### Ionisation energy, electron affinity and band gap across a set of films with (001) faces that contain oxygen

The table below lists the ionisation energy, electron affinity and band gap of 8 films with (001) faces that contain oxygen, all calculated with HSE03 in VASP. Before the calculations, all structures were relaxed with a different method, PBEsol.

| crystal | crystal structure | film | ionisation energy (eV) | electron affinity (eV) | band gap (eV) |
|---|---|---|---|---|---|
| SnSiO4(001) | P-42_1m | 11.9 Å | 6.24 | 4.83 | 1.4 |
| Sr3Cd2O5(001) | – | 13 Å, Cd at the surface | 6.28 | 4.84 | 1.4 |
| SnO2(001) | Pa-3 | 10.2 Å | 8.24 | 6.51 | 1.7 |
| TiO2(001) | I4_1/amd | 21.5 Å | 6.96 | 4.38 | 2.6 |
| SrO(001) | – | 13 Å, Sr at the surface | 4.40 | 1.13 | 3.3 |
| HfO2(001) | rutile | 8.0 Å | 6.14 | 1.85 | 4.3 |
| ZrHfO4(001) | P2_1/c | 8.0 Å | 7.24 | 2.64 | 4.6 |
| MgO(001) | rock salt | 6.3 Å | 6.16 | 1.56 | 4.6 |

No crystal in the table exceeds SnO2(001) in ionisation energy (8.24 eV), and none falls below SrO(001) (4.40 eV). Crystals with a higher ionisation energy mostly have a larger electron affinity as well, although this is a tendency rather than a strict rule.

ZrHfO4(001) and SnSiO4(001) go against this. The ionisation energy is higher for ZrHfO4(001) (7.24 eV) than for SnSiO4(001) (6.24 eV), whereas the electron affinity of ZrHfO4(001), 2.64 eV, is smaller than that of SnSiO4(001), 4.83 eV. Although Sr3Cd2O5(001) and MgO(001) agree closely in ionisation energy (6.28 eV and 6.16 eV), the electron affinity of Sr3Cd2O5(001) is 4.84 eV and that of MgO(001) is 1.56 eV.